This page collects maximum zone-centre phonon frequency without LO shift, density, volume per atom and minimum optical phonon frequency for 7 crystals of three elements. All values come from PET-OMAD-S calculations in UPET 0.3.1.

```
crystal,structure,"max. phonon at Γ, no LO shift (cm⁻¹)",density (g/cm³),volume per atom (Å³),min. optical phonon at Γ (cm⁻¹)
ScAuSe2,P3m1,285.06,6.627,25.048,62.9
Zr3Ni3Sb4,I-43d,278.24,8.488,18.328,78.1
TiVGa5,Pmc2_1,278.59,6.880,15.426,73.7
Ti3Sn3N8,P-6,820.07,4.811,15.084,-331.3
Ga3AsN2,I-4m2,552.45,5.942,14.537,97.5
InPO4,I4_1/amd,1028.56,5.241,11.078,94.7
TaGaO4,I4_1/amd,919.19,7.904,11.019,113.3
```

In most cases, a larger volume per atom goes together with a lower maximum zone-centre phonon frequency without LO shift. The tendency does not hold for ScAuSe2 and Zr3Ni3Sb4. With 25.048 Å³ against 18.328 Å³, ScAuSe2 has the larger volume per atom, yet its maximum zone-centre phonon frequency without LO shift (285.06 cm⁻¹) is higher than that of Zr3Ni3Sb4 (278.24 cm⁻¹). At the top of the range for volume per atom stands ScAuSe2 with 25.048 Å³. At the bottom stands TaGaO4 with 11.019 Å³. We list imaginary phonon frequencies as negative numbers here. Any negative entry shows that the structure is unstable in this form.